r2SCAN calculations performed in VASP provide the band gap on the k-point mesh and maximum atomic spin moment of the 18 crystals that contain manganese collected here. All values refer to crystal structures that had been relaxed with PBE+U in an earlier step. Gaps under 0.1 eV are given as zero. The mean atomic mass listed in the table is obtained from the formula and does not depend on the calculations.

```
crystal      structure  gap on the k-point mesh (eV)  mean atomic mass (u)  max. spin moment of an atom (μB)
Hf3MnO4F6        Fm-3m                           3.9                    55                               4.7
Sr3MnO4F            Cc                           1.2                    45                               3.5
BaMn2Bi2O8         R-3                           1.2                    61                               2.8
KNaMn2O3    P2_12_12_1                           1.1                    31                               4.4
Sr3MnSb2O9    P6_3/mmc                           0.8                    47                               4.5
BaMn2Co2O8        C2/m                           0.8                    38                               2.9
MnFeHgO4            Pc                           0.6                    54                               4.0
Mn3GaInO6           Cm                           0.2                    40                               4.4
V2Mn2O3F9           P1                           0.1                    27                               3.8
Ba2MnIrO6       I4/mmm                           0.0                    62                               4.3
VMn6AgO12          R-3                           0.0                    34                               3.8
YMnAgO4           Pbcm                           0.0                    45                               2.9
Mn4Sn2O9F2        C2/m                           0.0                    38                               3.0
Sr2VMnO5          Ima2                           0.0                    40                               4.2
Mn2Hg2OF6        Fd-3m                           0.0                    58                               4.5
MnCuF4            Cmmm                           0.0                    32                               4.5
Ca2MnNiO5         Ima2                           0.0                    30                               3.0
Mn8CoNiO10          P1                           0.0                    36                               4.4
```

Among these crystals, Hf3MnO4F6 has the largest maximum atomic spin moment (4.7 μB) and BaMn2Bi2O8 the smallest maximum atomic spin moment (2.8 μB). A comparison of the mean atomic mass and maximum atomic spin moment columns reveals no consistent trend.

Averaged over the 3 crystals that contain barium, the maximum atomic spin moment is 3.3 μB. For the remaining crystals the mean is 4.0 μB. A similar mean atomic mass does not imply a similar maximum atomic spin moment: BaMn2Bi2O8 and Ba2MnIrO6 agree closely in mean atomic mass (61 u and 62 u), yet their maximum atomic spin moments are 2.8 μB and 4.3 μB.